### Films that contain manganese and their density of states near the Fermi level and net spin moment per atom

Here we compare 8 films that contain manganese. For each, the table gives the density of states near the Fermi level and net spin moment per atom. These were calculated with PBEsol, using FLEUR. The geometries come from an earlier relaxation with PBE.

| crystal | crystal structure | film | DOS within 0.2 eV of the Fermi level (states/eV per atom) | net moment per atom (μB) |
|---|---|---|---|---|
| MnBi(10-10) | NiAs type | 14.9 Å | 0.49 | 1.784 |
| MnZn3(111) | Cu3Au type | 4.4 Å | 0.56 | 0.808 |
| Mn2GaSn(101) | – | 9 Å, Sn at the surface | 0.66 | 1.325 |
| MnGa(101) | – | 9 Å, Ga at the surface | 0.69 | 1.406 |
| MnNi(110) | CsCl type | 6.2 Å | 0.72 | 2.206 |
| Mn2GaHg(101) | – | 9 Å, Hg at the surface | 0.78 | 1.572 |
| MnFeCo2(010) | Immm | 8.1 Å | 1.02 | 2.350 |
| Mn2Fe5(001) | – | 10 Å, Mn at the surface | 1.06 | 2.503 |

The largest net spin moment per atom in the table is that of Mn2Fe5(001). The smallest is that of MnZn3(111). The density of states near the Fermi level and the net spin moment per atom tend to go together. A higher density of states near the Fermi level mostly comes with a larger net spin moment per atom. An exception appears with Mn2GaSn(101) and MnBi(10-10). Of the two, Mn2GaSn(101) has the higher density of states near the Fermi level: 0.66 states/eV per atom versus 0.49 states/eV per atom. Its net spin moment per atom, however, is smaller: 1.325 μB versus 1.784 μB. Consider the 3 crystals that contain gallium. Their net spin moment per atom averages 1.434 μB. For all other crystals, the average is 1.930 μB.